**Films with (10-10) faces: calculated density of states near the Fermi level and work function**

Using CP2K, we computed the density of states near the Fermi level and work function of 11 films with (10-10) faces at the LDA level. The results are listed in the table. The geometries underlying these results were relaxed with PBEsol in a preceding step.

| crystal | crystal structure | film | DOS within 0.2 eV of the Fermi level (states/eV per atom) | work function (eV) |
|---|---|---|---|---|
| ZrN(10-10) | NiAs type | 5.5 Å | 0.441 | 3.7 |
| CrTe(10-10) | NiAs type | 7.0 Å | 0.457 | 4.6 |
| Ti2Ga(10-10) | P6_3/mmc | 15.5 Å | 1.400 | 4.0 |
| TiCoSi(10-10) | P-62m | 20.6 Å | 0.864 | 4.0 |
| Al3CoNi2(10-10) | P-3m1 | 3.5 Å | 0.589 | 4.3 |
| Ni2Ge(10-10) | P6_3/mmc | 6.9 Å | 0.712 | 4.8 |
| Zr3CN2(10-10) | P-3m1 | 11.3 Å | 0.330 | 3.9 |
| MnZnSe2(10-10) | P-3m1 | 13.0 Å | 0.236 | 5.1 |
| CrSb(10-10) | NiAs type | 3.4 Å | 1.003 | 4.9 |
| NiBi(10-10) | NiAs type | 3.6 Å | 1.342 | 4.8 |
| MnAl2Si(10-10) | P6_3/mmc | 6.9 Å | 0.604 | 4.4 |

The largest work function in the table belongs to MnZnSe2(10-10) (5.1 eV) and the smallest work function to ZrN(10-10) (3.7 eV). The work function and the density of states near the Fermi level vary largely independently of one another in the present data.